The band gaps of crystals that contain caesium, calculated

The table gives band gaps for 14 crystals that contain caesium, calculated with r2SCAN in Quantum ESPRESSO 7.5. Before these calculations, each structure was relaxed using PBEsol. Mean atomic mass is taken from the formula rather than calculated.

| crystal | mean atomic mass (u) | band gap (eV) |
|---|---|---|
| CsC8 (P6/mmm) | 25 | 0.00 |
| CsKH2F4 (I422) | 31 | 7.29 |
| CsHF2 (I4/mcm) | 43 | 7.35 |
| CsRbZrF6 (P-3m1) | 47 | 7.85 |
| CsCrCl3 (P6_3/mmc) | 58 | 0.00 |
| CsCuCl3 (P6_3/mmc) | 61 | 0.00 |
| CsRbO2 (Pmmn) | 63 | 2.20 |
| CsLaSi4 (C222_1) | 64 | 0.00 |
| Cs3ZnCl5 (I4/mcm) | 71 | 5.08 |
| Cs3KCl4 (Pm-3m) | 72 | 5.31 |
| Cs2HgF4 (I4/mmm) | 77 | 2.50 |
| CsCl (P6_3/mmc) | 84 | 5.05 |
| Cs5RbI6 (P-3m1) | 126 | 4.53 |
| Cs2Pt (P6_3/mmc) | 154 | 2.07 |

Knowing the band gap of a crystal in this table says little about its mean atomic mass. Among the crystals, the 4 that contain fluorine average 6.25 eV in band gap. The others average 2.42 eV.